**Formation energy and mean nearest-neighbour distance for a set of crystals of space group Pmm2**

The following table gives the calculated formation energy and mean nearest-neighbour distance for each of 16 crystals of space group Pmm2. All values were obtained with r2SCAN in VASP.

| crystal | formation energy (eV/atom) | mean nearest-neighbour distance (Å) |
|---|---|---|
| Ni3CuAg2Sn2 | 0.03 | 2.6073 |
| Si5Sn3 | 0.16 | 2.4777 |
| PtRuW2 | -0.08 | 2.7344 |
| SiGeSnPb2C3 | 0.84 | 2.1437 |
| SiGe2Sn | 0.09 | 2.5041 |
| Co6NiRh | 0.00 | 2.4614 |
| Cd4Hg4Te6SeS | -0.39 | 2.7250 |
| Al2CuAg | -0.05 | 2.6572 |
| CoNiSiGe | -0.17 | 2.3486 |
| Ga2In2SbAs3 | -0.34 | 2.5519 |
| Si3Ge5 | 0.01 | 2.4049 |
| TiTa2NbSi8 | -0.35 | 2.5090 |
| ZrSiC2 | 0.37 | 1.8435 |
| Ag3P | 0.24 | 2.8009 |
| YScIn2N4 | -1.01 | 2.3094 |
| TiCu6W | 0.15 | 2.5261 |

For these crystals, knowing the formation energy tells us little about the mean nearest-neighbour distance. The formation energy ranges from -1.01 eV/atom for YScIn2N4 to 0.84 eV/atom for SiGeSnPb2C3.

It should be borne in mind that calculations of this kind do not show whether all of these crystals can be made. Some of them exist only on paper.